### Computed heat capacity at 300 K and Poisson's ratio for crystals that contain tantalum

Computed with PET-OMAD-S (UPET 0.3.1): heat capacity at 300 K and Poisson's ratio for 13 crystals that contain tantalum.

| crystal | structure | isobaric heat capacity at 300 K (J/(K·mol of atoms)) | Poisson's ratio |
|---|---|---|---|
| Ta3NbRu4Sb4 | P-43m | 23.74 | 0.3555 |
| Hf2TaC2N | P-3m1 | 18.94 | 0.2315 |
| TaNbRuW | F-43m | 23.87 | 0.3180 |
| HfTa3C4 | Pm-3m | 18.59 | 0.2654 |
| TaO | Pm-3m | 20.26 | 0.2670 |
| Ta2AlB6 | R-3m | 16.67 | 0.2238 |
| HfTa3B8 | P6/mmm | 16.83 | 0.2062 |
| TaNb3 | Fm-3m | 24.38 | 0.4351 |
| TaNb3C4 | Pm-3m | 19.02 | 0.2873 |
| TaNbRu2Sb2 | P-4m2 | 23.71 | 0.3490 |
| TaRh2Ir | P4/mmm | 24.05 | 0.2463 |
| Ti2TaB6 | R-3m | 15.45 | 0.1315 |
| TaFeSb | half-Heusler | 23.50 | 0.2951 |

TaNb3 has the highest Poisson's ratio (0.4351), Ti2TaB6 the lowest (0.1315). Where the heat capacity at 300 K is higher, the Poisson's ratio is mostly higher as well.

An exception: TaRh2Ir has a higher heat capacity at 300 K than TaFeSb (24.05 J/(K·mol of atoms), 23.50 J/(K·mol of atoms)), and still its Poisson's ratio is lower (0.2463, 0.2951). TaNb3 and TaRh2Ir have nearly the same heat capacity at 300 K (24.38 J/(K·mol of atoms), 24.05 J/(K·mol of atoms)) but clearly different Poisson's ratio: 0.4351 vs 0.2463. Averaged over the 3 crystals that contain boron, the Poisson's ratio is 0.1872, against 0.3050 for the rest.